The following table gives calculated effective electron mass, effective hole mass and band gap for 16 crystals that contain oxygen. The calculations used GLLB-SC and were carried out with GPAW. Structural relaxation was carried out separately, with HSE06, before the properties were computed.

| crystal | electron mass (mₑ) | hole mass (mₑ) | band gap (eV) |
|---|---|---|---|
| GaAgO2 (R-3m) | 0.348 | 0.901 | 1.6 |
| KTlO (C2/m) | 0.493 | 1.887 | 2.9 |
| SnO2 (rutile) | 0.255 | 1.818 | 3.3 |
| VInO4 (I4_1/a) | 1.245 | 2.037 | 3.3 |
| CaSn2O5 (C2/c) | 0.372 | 2.181 | 4.1 |
| Li8SnPbO8 (Amm2) | 0.705 | 2.061 | 4.1 |
| TiO2 (I4_1/amd) | 0.803 | 1.794 | 4.4 |
| NbAlPb2O6 (Fm-3m) | 0.735 | 0.525 | 4.4 |
| ZnGeO3 (R-3) | 0.276 | 2.321 | 4.6 |
| TaNbO5 (Cm) | 0.952 | 1.354 | 5.4 |
| Ta2O5 (C2/m) | 0.926 | 1.385 | 5.8 |
| CaO (rock salt) | 0.633 | 1.117 | 7.3 |
| Ca2SiO4 (I4/mmm) | 0.697 | 1.378 | 8.1 |
| Al2O3 (R-3c) | 0.429 | 1.151 | 9.8 |
| MgSiO3 (R-3) | 0.447 | 2.545 | 10.0 |
| BeO (P4_2/mnm) | 0.592 | 1.309 | 11.0 |

Within the table, the effective electron mass is largest for VInO4, at 1.245 mₑ, and smallest for SnO2, at 0.255 mₑ. The effective electron mass does not follow the effective hole mass in any evident way within this set. A similar effective hole mass does not imply a similar effective electron mass: SnO2 (1.818 mₑ, 0.255 mₑ) and TiO2 (1.794 mₑ, 0.803 mₑ) are an example.